Below are the volume per atom, minimum optical phonon frequency and elastic constant C11 of 7 crystals of space group P4/mmm. They were calculated, not measured. The method was PBE, and the program was the unnamed code. The column of mean atomic mass was not calculated. It is derived from each formula.

| crystal | volume per atom (Å³) | min. optical phonon at Γ (cm⁻¹) | mean atomic mass (u) | C11 (GPa) |
|---|---|---|---|---|
| CaAg2IN | 20.780 | 51.21 | 79.34 | 87.6 |
| Ba2SrZr3O9 | 14.911 | -42.83 | 52.00 | 297.0 |
| Sn2SeS | 26.494 | -97.18 | 87.11 | 88.6 |
| ScPb2SbO6 | 13.784 | -133.98 | 67.71 | 239.5 |
| MgHfAl2O6 | 9.724 | -219.88 | 35.28 | 385.9 |
| LiGe2BiO6 | 10.929 | -226.33 | 45.72 | 282.3 |
| Sr2ZrMnO6 | 12.808 | -317.70 | 41.74 | 297.6 |

The elastic constant C11 ranges from 87.6 GPa for CaAg2IN to 385.9 GPa for MgHfAl2O6. Where the mean atomic mass is higher, the elastic constant C11 is mostly lower. Ba2SrZr3O9 and LiGe2BiO6 go against this tendency. Ba2SrZr3O9 has the higher mean atomic mass, 52.00 u against 45.72 u. Yet its elastic constant C11 is higher, 297.0 GPa against 282.3 GPa.

Negative entries in the phonon table stand for imaginary frequencies. An imaginary frequency means that the structure is not stable in this form. Limitation: the calculations say nothing about whether the crystals can be made. Some exist only on paper.